Using PET-OMAD-S as implemented in UPET, we obtain the mean nearest-neighbour distance, minimum optical phonon frequency and density of 11 crystals that contain molybdenum, shown in the table.

```
crystal     structure  mean nearest-neighbour distance (Å)  min. optical phonon at Γ (cm⁻¹)  density (g/cm³)
CoMo           P4/mmm                                2.608                           179.23             10.2
W2MoSi4Ge2       Fmm2                                2.601                           127.23              9.6
Mo6BC3           Amm2                                2.250                           111.08              9.5
RuMoN2           P3m1                                2.078                          -185.53              9.4
La3Mo2N3O4      I-4m2                                2.130                           -45.18              7.3
ZrHf2MoSi8       C222                                2.583                           122.36              7.0
Ti3Mo3Ge5          Cm                                2.454                            21.21              6.9
W3MoO12            P4                                1.824                          -129.35              6.4
VMo4Si10       I4/mmm                                2.563                            84.58              6.0
WMoO6            Cmmm                                1.899                          -280.73              5.2
WMoSe6           P4mm                                2.334                           -65.10              4.9
```

The minimum optical phonon frequency ranges from -280.73 cm⁻¹ for WMoO6 to 179.23 cm⁻¹ for CoMo. The data show a broad trend in which the minimum optical phonon frequency is higher where the mean nearest-neighbour distance is larger. Ti3Mo3Ge5 departs from this trend: its mean nearest-neighbour distance is larger than that of Mo6BC3 (2.454 Å against 2.250 Å), yet its minimum optical phonon frequency is lower (21.21 cm⁻¹ against 111.08 cm⁻¹). The mean minimum optical phonon frequency is -151.75 cm⁻¹ among the 3 crystals that contain oxygen and 49.38 cm⁻¹ among the others. The table lists imaginary phonon frequencies with a negative sign. Where one appears, the structure is not stable in this form.